**Table of maximum zone-centre phonon frequency without LO shift, band gap, minimum optical phonon frequency and density for crystals that contain lead**

The table below lists the maximum zone-centre phonon frequency without LO shift, band gap, minimum optical phonon frequency and density of 7 crystals that contain lead, as calculated with PBE in SIESTA 5.4.2.

```
crystal	structure	max. phonon at Γ, no LO shift (cm⁻¹)	band gap (eV)	min. optical phonon at Γ (cm⁻¹)	density (g/cm³)
BaHf2PbO6	Pmm2	713	3.4	30.1	9.0
HgPbTeSe	Pmm2	142	0.2	16.7	6.7
HgPbS2	P-4m2	256	0.8	22.9	6.3
CdPbAs2	P-4m2	193	0.0	37.3	6.3
Ba3LaPb2	Immm	100	0.0	30.8	6.1
ZnPbTeSe	P3m1	210	0.6	14.0	6.0
GePbSe4	Cmmm	179	0.0	-79.8	5.6
```

On the whole, the crystals with the higher maximum zone-centre phonon frequency without LO shift are also those with the larger band gap. Not every pair follows this pattern. For CdPbAs2 the maximum zone-centre phonon frequency without LO shift is 193 cm⁻¹ and for HgPbTeSe it is 142 cm⁻¹, so CdPbAs2 has the higher maximum zone-centre phonon frequency without LO shift, yet the band gap of CdPbAs2, 0.0 eV, is smaller than the 0.2 eV of HgPbTeSe.

Band gaps calculated with PBE are usually smaller than measured ones. A negative number in this phonon table stands for an imaginary frequency. It indicates that the crystal is not stable in the structure considered.